Table of density, minimum direct gap, effective hole mass and effective electron mass for crystals of space group R3

Here we give the density, minimum direct gap, effective hole mass and effective electron mass of 12 crystals of space group R3. The values come from PBEsol calculations in VASP 6.6.1.

| crystal | density (g/cm³) | minimum direct gap (eV) | hole mass (mₑ) | electron mass (mₑ) |
|---|---|---|---|---|
| AlGa5As4P2 | 4.68 | 0.82 | 0.179 | 0.105 |
| Li2TaVS6 | 4.13 | 0.45 | 0.588 | 0.491 |
| Ga2BN3 | 5.70 | 2.58 | 0.618 | 0.334 |
| ScAlGa2S6 | 3.64 | 1.60 | 0.867 | 0.518 |
| ScGa2InS6 | 4.16 | 1.36 | 0.847 | 0.403 |
| Ag6SbPSe6 | 6.54 | 1.07 | 0.618 | 0.345 |
| LiTa2HO6 | 7.07 | 3.67 | 2.122 | 1.476 |
| Al2GeSnO6 | 5.53 | 1.91 | 1.553 | 0.697 |
| In3BiO6 | 7.93 | 2.29 | 2.315 | 0.780 |
| Al2Ga5BiO12 | 6.59 | 2.58 | 2.815 | 0.468 |
| LiPb2BiO6 | 8.64 | 1.21 | 1.907 | 2.283 |
| Ti3Si3N8 | 3.65 | 1.68 | 1.600 | 1.615 |

The effective hole mass is largest for Al2Ga5BiO12 (2.815 mₑ) and smallest for AlGa5As4P2 (0.179 mₑ). Crystals with a larger effective hole mass mostly have a larger minimum direct gap as well. There are exceptions. Among the departures from this tendency is LiPb2BiO6. Its effective hole mass of 1.907 mₑ exceeds the 0.618 mₑ of Ga2BN3, whereas its minimum direct gap (1.21 eV) is smaller than the 2.58 eV found for Ga2BN3. The mean effective hole mass is 2.142 mₑ for the 5 crystals that contain oxygen, and 0.760 mₑ for the rest.